### Table of surface energy, work function, mean nearest-neighbour distance and density of states near the Fermi level: films with (010) faces that contain molybdenum

I used the unnamed code with r2SCAN to calculate the surface energy, work function, mean nearest-neighbour distance and density of states near the Fermi level of the 12 films with (010) faces that contain molybdenum in this table.

| crystal | crystal structure | film | surface energy (J/m²) | work function (eV) | mean nearest-neighbour distance (Å) | DOS within 0.2 eV of the Fermi level (states/eV per atom) |
|---|---|---|---|---|---|---|
| MoAs2(010) | C2/m | 9.8 Å | 1.469 | 4.69 | 2.54 | 0.51 |
| WMoSi3Ge(010) | Amm2 | 9.1 Å | 2.199 | 4.25 | 2.53 | 0.41 |
| W2MoSi5Ge(010) | Cm | 9.1 Å | 2.275 | 4.30 | 2.53 | 0.47 |
| TiMo(010) | Cmmm | 11.7 Å | 2.342 | 4.67 | 2.66 | 1.10 |
| TiNbMo2(010) | Imm2 | 8.9 Å | 2.545 | 4.47 | 2.63 | 1.00 |
| Nb2Mo3(010) | C2/m | 13.5 Å | 2.814 | 4.47 | 2.70 | 0.71 |
| TiCoMo(010) | Ima2 | 8.8 Å | 2.819 | 3.60 | 2.44 | 1.14 |
| TaWMo2(010) | Cmm2 | 9.1 Å | 3.042 | 4.72 | 2.71 | 0.71 |
| NbWMo2(010) | Cmm2 | 6.8 Å | 3.092 | 4.75 | 2.71 | 0.92 |
| W3Mo2(010) | Fmmm | 4.5 Å | 3.166 | 4.60 | 2.58 | 0.86 |
| WMo(010) | Pmm2 | 20.0 Å | 3.276 | 4.72 | 2.70 | 0.60 |
| TaW3Mo(010) | Fmm2 | 6.7 Å | 3.341 | 4.86 | 2.71 | 0.83 |

Sorting by mean nearest-neighbour distance roughly sorts by work function too, since larger mean nearest-neighbour distances tend to come with larger work functions. One pair that does not fit is Nb2Mo3(010) (mean nearest-neighbour distance 2.70 Å, work function 4.47 eV) and MoAs2(010) (mean nearest-neighbour distance 2.54 Å, work function 4.69 eV). The mean nearest-neighbour distance of Nb2Mo3(010) is larger, and still its work function is smaller.